### Crystals of four elements: minimum direct gaps

I ran LDA calculations in CP2K 2026.2 for 9 crystals of four elements, and the table collects their minimum direct gaps. Before these calculations, the structures had been relaxed with PBE. The mean atomic mass needs no calculation and follows directly from each formula.

```
crystal             mean atomic mass (u)  minimum direct gap (eV)
RbLaZr2O6 (Amm2)                   50.28                     3.43
Sc4Ga3BN8 (Pm)                     31.99                     2.28
LaAl2BiO6 (I-42m)                  49.78                     2.26
KLaZr2O6 (Amm2)                    45.64                     3.50
LaIn3B4O12 (R32)                   35.93                     3.26
La2MgTiO6 (P2_1/c)                 44.60                     3.22
Sc2GeTe3Se (Imm2)                  89.19                     0.30
ScGaBi2O6 (R3)                     62.86                     3.01
Cs2KScCl6 (Fm-3m)                  56.26                     3.88
```

Minimum direct gap ranges from 0.30 eV for Sc2GeTe3Se up to 3.88 eV for Cs2KScCl6. Between mean atomic mass and minimum direct gap there is no clear pattern in this table. Averaged over the 6 crystals that contain oxygen, the minimum direct gap is 3.11 eV, against 2.15 eV for the rest.